## Calculated shear modulus, Debye temperature and maximum zone-centre phonon frequency without LO shift for crystals that contain manganese

Listed here are 10 crystals that contain manganese together with their shear modulus, Debye temperature and maximum zone-centre phonon frequency without LO shift. The values come from MACE-MPA-0 calculations run in MACE. Mean atomic masses are derived from the formulas and are not outputs of the calculations.

```
crystal      structure  shear modulus (GPa)  elastic Debye temperature (K)  max. phonon at Γ, no LO shift (cm⁻¹)  mean atomic mass (u)
MnFe5Co4        P4/mmm                 96.7                          504.0                                252.76                    57
MnFe2Ni3          P2/m                 85.5                          473.0                                269.17                    57
ScMnAu4           C2/m                 45.3                          232.3                                218.86                   148
Mn7Co             Cmmm                 76.0                          444.6                                216.66                    55
Mn2AlCu           Pmmm                 61.8                          439.3                                288.06                    50
MnCoNi6           C2/m                 94.5                          490.8                                247.18                    58
Mn2FeCu4Pt        Pmm2                 59.5                          349.6                                238.37                    77
Mn2FeCo3Ni6       Pmm2                 96.7                          498.4                                258.59                    58
Mn2TeSe          P-6m2                 24.0                          236.9                                162.46                    79
Mn2Ni3Cu3        P-4m2                 71.0                          426.6                                251.49                    60
```

On average, the shear modulus is 91.0 GPa for the 4 crystals that contain cobalt, and 57.9 GPa for the rest. As a rule, the Debye temperature is higher where the shear modulus is higher, though the trend is not strict. Compare ScMnAu4 with Mn2TeSe: the shear modulus is 45.3 GPa for ScMnAu4 and 24.0 GPa for Mn2TeSe, so ScMnAu4 has the higher shear modulus. Its Debye temperature, however, is lower, 232.3 K against 236.9 K.